Crystals of space group Pmma and their calculated Poisson's ratio and formation energy

Calculations with r2SCAN in the unnamed plane-wave code give the Poisson's ratio and formation energy listed below for 7 crystals of space group Pmma.

```
crystal   Poisson's ratio  formation energy (eV/atom)
VCrB4                0.16                       −0.56
TaVB4                0.20                       −0.70
VWB4                 0.25                       −0.40
IrW                  0.27                       −0.30
ZnCdSnO4             0.34                       −1.61
ZnCdPbO4             0.36                       −1.27
ZrTaV4               0.44                       −0.01
```

There is no clear tendency linking the formation energy to the Poisson's ratio here. Among the crystals listed, 4 contain vanadium. Their mean formation energy is −0.42 eV/atom, compared with −1.06 eV/atom for the rest.